The following table summarises the maximum gap near the Fermi level and substitution energy of 7 germanium-doped crystals that contain arsenic, each calculated with PBE as implemented in Quantum ESPRESSO.

| crystal | crystal structure | defect | max. gap near the Fermi level (eV) | substitution energy (eV) |
|---|---|---|---|---|
| Ga2AsP | R3m | Ge-doped, cell of 28 atoms | 0.5 | 1.41 |
| Ga5AsP4 | I-4 | Ge-doped, cell of 40 atoms | 1.2 | 1.43 |
| Al7As4P3 | C2 | Ge-doped, cell of 28 atoms | 1.3 | 1.91 |
| Al3InAs4 | P-43m | Ge-doped, cell of 32 atoms | 0.7 | 1.67 |
| AlInAsP | P3m1 | Ge-doped, cell of 36 atoms | 0.6 | 1.38 |
| Ga2InAsP2 | I-4m2 | Ge-doped, cell of 30 atoms | 0.5 | 1.38 |
| Ga3As2P | Cm | Ge-doped, cell of 36 atoms | 0.5 | 1.37 |

In most cases, a higher substitution energy goes together with a larger maximum gap near the Fermi level. Ge-doped Ga2AsP is an exception to this trend: its substitution energy is higher than that of Ge-doped AlInAsP (1.41 eV against 1.38 eV), yet its maximum gap near the Fermi level is smaller (0.5 eV against 0.6 eV). The substitution energy hardly distinguishes Ge-doped Ga2AsP (1.41 eV) from Ge-doped Ga5AsP4 (1.43 eV), but the maximum gap near the Fermi level does: 0.5 eV against 1.2 eV. Defect energies are for neutral defects, with atoms exchanged with the pure elements.